For 10 point defects in crystals that contain oxygen, the table gives the maximum atomic spin moment and gap between filled and empty levels as calculated with PBE+U using VASP. The crystal structures were relaxed with PBEsol beforehand.

```
crystal    crystal structure                                                                 defect  max. spin moment of an atom (μB)  gap between filled and empty levels (eV)
ScGa2InO6                 R3                                                                 25% Zn                             0.111                                      0.00
TiSi2O6                   C2                                              V-doped, cell of 36 atoms                             0.968                                      2.17
NbVO5                     Cc                                                                  10% N                             0.514                                      0.60
MgZn3O4                   Cm  Mn-doped, −2.4% biaxial strain in the (11-20) plane, cell of 32 atoms                             4.548                                      0.98
LiTiCrO4                Imma                                           Cr vacancy, cell of 27 atoms                             2.128                                      0.77
NaCrO2                  R-3m                                              S-doped, cell of 28 atoms                             3.029                                      2.74
SrTiO3      cubic perovskite                                       H interstitial, cell of 41 atoms                             0.319                                      0.97
ScFeBi2O6                 R3                      Fe-on-Bi antisite (site 2 of 2), cell of 30 atoms                             4.268                                      1.68
MgZnSn2O6                 R3                      Zn-on-Sn antisite (site 2 of 2), cell of 40 atoms                             0.186                                      0.00
MgGeO3                    Cm                                                                 25% Cu                             0.712                                      0.43
```

A larger gap between filled and empty levels mostly goes with a larger maximum atomic spin moment. One exception is V-doped TiSi2O6. It has a larger gap between filled and empty levels than Mn-doped MgZn3O4, 2.17 eV against 0.98 eV, but a smaller maximum atomic spin moment, 0.968 μB against 4.548 μB. Likewise, the H interstitial in SrTiO3 does not follow the tendency relative to MgGeO3 with 25% Cu. Its gap between filled and empty levels is larger (0.97 eV against 0.43 eV), and its maximum atomic spin moment is nevertheless smaller (0.319 μB against 0.712 μB). The 3 crystals that contain magnesium have a mean gap between filled and empty levels of 0.47 eV. The others average 1.28 eV. With almost equal gap between filled and empty levels, 0.98 eV for Mn-doped MgZn3O4 and 0.97 eV for the H interstitial in SrTiO3, the two differ clearly in maximum atomic spin moment: 4.548 μB against 0.319 μB.